### Calculated bulk modulus, elastic constant C11, maximum zone-centre phonon frequency without LO shift and transverse speed of sound of crystals that contain silver

All entries in the table below, the bulk modulus, elastic constant C11, maximum zone-centre phonon frequency without LO shift and transverse speed of sound of 13 crystals that contain silver, are results of calculations with MACE-MPA-0 performed in MACE.

| crystal | structure | bulk modulus (GPa) | C11 (GPa) | max. phonon at Γ, no LO shift (cm⁻¹) | transverse speed of sound (km/s) |
|---|---|---|---|---|---|
| AgBi3 | Cu3Au type | 46 | 51.28 | 46 | 0.8 |
| AgTe3 | Im-3m | 47 | 101.35 | 100 | 1.7 |
| Mg2InAgS4 | I-42m | 53 | 60.91 | 313 | 2.1 |
| Li2AgP | P6_3/mmc | 53 | 104.60 | 410 | 2.5 |
| Cd2AgAuSb2 | R3m | 63 | 76.03 | 126 | 1.1 |
| BaYAg2O5 | P4/mmm | 86 | 225.84 | 568 | 2.1 |
| LiAgBi2O6 | R3 | 86 | 142.82 | 476 | 2.0 |
| Al2CuAg | R3m | 92 | 121.86 | 285 | 2.2 |
| Cu2Ag3 | P4/nmm | 93 | 122.41 | 212 | 1.7 |
| CoAg | P4/nmm | 109 | 180.91 | 216 | 2.1 |
| AgGeBO4 | I-4 | 109 | 178.85 | 902 | 2.7 |
| Cu2AgPt | P4mm | 135 | 213.67 | 211 | 1.9 |
| TaNbAg2O6 | R-3 | 164 | 267.03 | 868 | 3.0 |

Crystals with a higher bulk modulus mostly show a higher elastic constant C11 too, even if a few do not follow this pattern. One exception is AgGeBO4: its bulk modulus of 109 GPa is higher than that of BaYAg2O5 (86 GPa), but its elastic constant C11, 178.85 GPa, is lower than the 225.84 GPa of BaYAg2O5. The 4 crystals that contain oxygen have a mean elastic constant C11 of 203.63 GPa, the others one of 114.78 GPa.